**Crystals of three elements and their density and mean nearest-neighbour distance**

We calculated the density and mean nearest-neighbour distance of 14 crystals of three elements with PET-OMat-S, using UPET, and collected the results in the table. The mean atomic mass is not a calculated result. It follows directly from the formula.

| crystal | density (g/cm³) | mean nearest-neighbour distance (Å) | mean atomic mass (u) |
|---|---|---|---|
| Mn3Pt2W3 (P-6m2) | 16.43 | 2.6141 | 138.31 |
| WMoC2 (P6_3/mmc) | 11.97 | 2.2012 | 75.95 |
| Mn2HgPb (P4/mmm) | 10.52 | 2.9304 | 129.42 |
| ScTaIn2 (Cmmm) | 9.08 | 3.0417 | 113.89 |
| Al3CoAu (P3m1) | 7.22 | 2.4853 | 67.37 |
| GeSn4C3 (P-4m2) | 6.28 | 2.2844 | 72.94 |
| AlGa5Sb6 (P3m1) | 5.09 | 2.6904 | 92.18 |
| NaNiO2 (P2_1/c) | 4.62 | 2.0202 | 28.42 |
| NaLaSe2 (R-3m) | 4.58 | 3.0477 | 79.96 |
| GaInS2 (I4/mcm) | 4.29 | 2.4836 | 62.17 |
| ZnAl4Ni (I422) | 4.27 | 2.5415 | 38.67 |
| MgFeF4 (Cmmm) | 3.58 | 2.0250 | 26.02 |
| NaTiS2 (R-3m) | 3.03 | 2.5820 | 33.74 |
| Al3B5N8 (C2) | 2.86 | 1.5380 | 15.44 |

Start with the extremes: the mean nearest-neighbour distance is largest for NaLaSe2, at 3.0477 Å, and smallest for Al3B5N8, at 1.5380 Å. There is a clear tendency in the table. Crystals whose mean atomic mass is higher usually have a mean nearest-neighbour distance that is larger. An exception is WMoC2: its mean atomic mass is higher than that of NaTiS2 (75.95 u against 33.74 u), yet its mean nearest-neighbour distance is smaller (2.2012 Å against 2.5820 Å).